The table lists the maximum atomic spin moment, defect formation energy, maximum shift of a host atom and maximum gap near the Fermi level of 8 hydrogen interstitials. All values were calculated with PBE in VASP.

| crystal | crystal structure | defect | max. spin moment of an atom (μB) | defect formation energy (eV) | max. shift of a host atom (Å) | max. gap near the Fermi level (eV) |
|---|---|---|---|---|---|---|
| NaH | I4/mmm | H interstitial, +1% biaxial strain in the (001) plane, cell of 33 atoms | 0.1 | 1.8 | 0.8 | 2.6 |
| CuScO2 | R-3m | H interstitial, cell of 29 atoms | 0.2 | 0.9 | 0.1 | 1.0 |
| CaS | I4/mmm | H interstitial, −1.5% biaxial strain in the (001) plane, cell of 33 atoms | 0.2 | 2.1 | 0.1 | 0.9 |
| Al5GaN6 | R3 | H interstitial, cell of 49 atoms | 0.3 | 3.2 | 0.5 | 2.8 |
| TaNbO5 | Pmm2 | H interstitial, cell of 29 atoms | 0.4 | 2.7 | 0.1 | 0.7 |
| WO3 | ReO3 type | H interstitial, cell of 33 atoms | 0.4 | 2.5 | 0.0 | 0.2 |
| LuVO4 | I4_1/a | H interstitial, cell of 25 atoms | 0.9 | 0.8 | 0.3 | 2.3 |
| VF2 | P4_2/mnm | H interstitial, cell of 25 atoms | 2.7 | 1.1 | 0.3 | 0.5 |

In most cases, a larger maximum shift of a host atom comes with a larger maximum gap near the Fermi level. The H interstitial in VF2 and the H interstitial in CuScO2 break the pattern. The maximum shift of a host atom is 0.3 Å for the H interstitial in VF2 and 0.1 Å for the H interstitial in CuScO2. The maximum gap near the Fermi level is 0.5 eV for the H interstitial in VF2 and 1.0 eV for the H interstitial in CuScO2, so that of the H interstitial in VF2 is smaller. The H interstitial in Al5GaN6 has the largest maximum gap near the Fermi level in the table, 2.8 eV. The H interstitial in WO3 has the smallest, 0.2 eV. Defects here are neutral. Their energies refer to the pure elements as the source and sink of atoms.